Logged here are 11 crystals of four elements with their minimum direct gaps, computed at the rSCAN level using VASP. Before these calculations, all structures were relaxed with PBEsol. Mean atomic masses are worked out from the formulae alone and are not part of the computed results.

```
crystal     structure  mean atomic mass (u)  minimum direct gap (eV)
TiSnS2O2         Cmmm                 43.78                     0.76
Zn2CdTe2Se      I-4m2                 96.22                     1.34
ZnBe3SO3           Pm                 21.56                     1.96
K2LuCuI6        Fm-3m                107.81                     2.21
Hf2SiGeO8        Pmmm                 48.81                     2.24
CsRbTiCl6       F-43m                 53.22                     2.55
K2YCuI6         Fm-3m                 99.20                     2.67
CsRbSnCl6       F-43m                 61.09                     3.06
Ba2TiSnO6       Fm-3m                 53.72                     3.45
Ba2ZrTiO6        Amm2                 50.97                     3.50
BaZr2PbO6        Pmm2                 62.30                     4.11
```

In this table there is no clear relation between minimum direct gap and mean atomic mass. The minimum direct gap is largest for BaZr2PbO6 (4.11 eV) and smallest for TiSnS2O2 (0.76 eV). Mean minimum direct gap: 3.69 eV for the 3 crystals that contain barium, 2.10 eV for all the others. Minimum direct gap hardly separates K2LuCuI6 from Hf2SiGeO8 (2.21 eV and 2.24 eV), whereas mean atomic mass does so clearly (107.81 u and 48.81 u).